For 13 point defects in crystals that contain manganese, the density of states near the Fermi level and maximum atomic spin moment were calculated with PBE in GPAW. The values are given below. The crystal structures had been relaxed beforehand with PBEsol.

```
crystal     crystal structure                               defect  DOS within 0.4 eV of the Fermi level (states/eV per atom)  max. spin moment of an atom (μB)
MnZn                CsCl type                               25% Ni                                                       0.55                              2.67
MnAu                CsCl type  Mn-on-Au antisite, cell of 32 atoms                                                       0.68                              3.73
Mn3AlC                  Pm-3m                                25% B                                                       0.85                              1.40
Mn3Ge              Cu3Au type                               25% Si                                                       1.05                              1.64
MnB2                   P6/mmm           Ag-doped, cell of 24 atoms                                                       0.35                              2.28
MnInH3                    R3m                               25% Fe                                                       0.33                              1.09
Na2Mn2SbAs               P4mm                               25% Cu                                                       0.59                              3.41
MnGaCu2Te4                I-4           Cd-doped, cell of 32 atoms                                                       0.34                              3.75
MnTe                NiAs type           Cd-doped, cell of 36 atoms                                                       0.37                              3.88
MnCoPd3Pt3              P-4m2                             16.7% Cu                                                       1.06                              3.64
MnAuSb           half-Heusler           Fe-doped, cell of 24 atoms                                                       0.56                              4.09
MnCu2SnS4               I-42m                               25% Pd                                                       0.33                              3.69
Mn2Co21B6               Fm-3m           Pt-doped, cell of 29 atoms                                                       1.12                              2.53
```

The maximum atomic spin moment does not follow the density of states near the Fermi level in any clear way here. For Mn3Ge with 25% Si and MnCoPd3Pt3 with 16.7% Cu, the densities of states near the Fermi level nearly coincide at 1.05 states/eV per atom and 1.06 states/eV per atom, whereas the maximum atomic spin moment is 1.64 μB for Mn3Ge with 25% Si and 3.64 μB for MnCoPd3Pt3 with 16.7% Cu.